This table collects 9 crystals that contain tantalum. Their formation energy, volume per atom and density were calculated with SIESTA 5.4.2 at the LDA level.

| crystal | formation energy (eV/atom) | volume per atom (Å³) | density (g/cm³) |
|---|---|---|---|
| TaMoTe4 (P-6m2) | -0.2412 | 24.9 | 8.75 |
| Ta3In (P4/mmm) | 0.0373 | 17.9 | 15.22 |
| Cs2RbTaS8 (I-42m) | -1.0640 | 26.7 | 4.09 |
| Zr2TaWSi4 (Pm) | -0.6021 | 15.5 | 8.81 |
| TaSiGe (P4mm) | -0.3571 | 14.9 | 10.49 |
| TaNb3S8 (P2/m) | -1.1942 | 18.3 | 5.42 |
| TaMo (P4/nmm) | -0.1444 | 16.0 | 14.34 |
| TaNbO3 (Cm) | -2.8225 | 11.0 | 9.69 |
| Ta2WMo (Heusler) | -0.1575 | 16.1 | 16.56 |

- There is a general trend in the table for the formation energy to be higher where the density is higher.
- The trend does not hold for TaNbO3 and TaMoTe4. TaNbO3 has a higher density than TaMoTe4 (9.69 g/cm³ and 8.75 g/cm³). Its formation energy of -2.8225 eV/atom is still lower than the -0.2412 eV/atom of TaMoTe4.
- If you split the table, the 3 crystals that contain molybdenum come to a mean density of 13.22 g/cm³, compared with 8.95 g/cm³ for the rest.